### Computed bulk modulus and estimated Vickers hardness: crystals that contain indium

We calculated the bulk modulus and estimated Vickers hardness for 10 crystals that contain indium and collected the results in the table below. The method was PBEsol, and the program was the unnamed code.

| crystal | structure | bulk modulus (GPa) | estimated Vickers hardness (GPa) |
|---|---|---|---|
| In6Sb5P | Pmm2 | 45.50 | 3 |
| AlIn2Sb2P | P3m1 | 52.01 | 4 |
| In5Sb2P3 | Imm2 | 54.67 | 4 |
| In2AsP | Pm | 60.45 | 4 |
| In7AsP6 | Cm | 65.12 | 5 |
| Al2GaIn2As5 | R3m | 63.76 | 5 |
| GaIn2AsP2 | Cm | 67.31 | 5 |
| Al4GaInAs2P4 | C2 | 78.06 | 6 |
| InN | zinc blende | 135.41 | 8 |
| Ga3In2N5 | R3m | 159.90 | 11 |

When we sorted the crystals by bulk modulus, the estimated Vickers hardness mostly rose along with it: where the bulk modulus was higher, the estimated Vickers hardness was usually higher too. We split the table into two groups. The 7 crystals that contain phosphorus had a mean bulk modulus of 60.45 GPa, and the rest had a mean of 119.69 GPa.